## Computed ionisation energy, band gap and electron affinity in films that contain tellurium

Here I collect 6 films that contain tellurium together with their ionisation energy, band gap and electron affinity. All values come from my own revPBE+D3(BJ) calculations in Quantum ESPRESSO 7.5. These values rest on structures that had already been relaxed, using PBE rather than the present method.

| crystal | crystal structure | film | ionisation energy (eV) | band gap (eV) | electron affinity (eV) |
|---|---|---|---|---|---|
| MgTe2(111) | Pa-3 | 12.3 Å | 5.51 | 0.7 | 4.8 |
| Zn2TeSe(110) | – | 9 Å, Se at the surface | 5.36 | 1.4 | 3.9 |
| Mg2Zn2HgTe5(11-20) | R3m | 9.0 Å | 5.33 | 1.6 | 3.7 |
| BaTe(110) | rock salt | 12.5 Å | 3.76 | 1.3 | 2.4 |
| ZnTe(110) | – | 9 Å, Te at the surface | 5.16 | 1.8 | 3.3 |
| MgSnTeC(11-20) | – | 8 Å, Te at the surface | 4.45 | 0.2 | 4.2 |

Broadly, I see electron affinity and ionisation energy rising and falling together here, in the sense that a larger electron affinity tends to come with a higher ionisation energy. Not every pair fits. For MgSnTeC(11-20) and Mg2Zn2HgTe5(11-20) the electron affinity is 4.2 eV and 3.7 eV, the ionisation energy 4.45 eV and 5.33 eV, so MgSnTeC(11-20) has the lower ionisation energy in spite of its larger electron affinity. Among the 3 crystals that contain magnesium, the electron affinity averages 4.2 eV. Among the others it averages 3.2 eV. I find the largest electron affinity for MgTe2(111), at 4.8 eV, and the smallest for BaTe(110), at 2.4 eV.